## Table: lattice parameter a and elastic constant C13 for crystals of space group P-42m that contain sulfur

Here I collect 6 crystals of space group P-42m that contain sulfur together with their lattice parameter a and elastic constant C13. All values come from my own PBE calculations in the unnamed code.

\begin{tabular}{lrr}
\hline
crystal & a (Å) & C13 (GPa) \\
\hline
Li6WGeS8 & 6.073 & 1.85 \\
Li6WSiS8 & 6.055 & 1.96 \\
In2HgS4 & 5.655 & 22.49 \\
Sc2HgS4 & 5.760 & 21.19 \\
Li6WSnS8 & 6.113 & 1.56 \\
Ga2HgS4 & 5.282 & 28.07 \\
\hline
\end{tabular}

I find the highest elastic constant C13 for Ga2HgS4, at 28.07 GPa, and the lowest for Li6WSnS8, at 1.56 GPa. Every crystal holds the opposite rank in elastic constant C13 to the one it holds in lattice parameter a.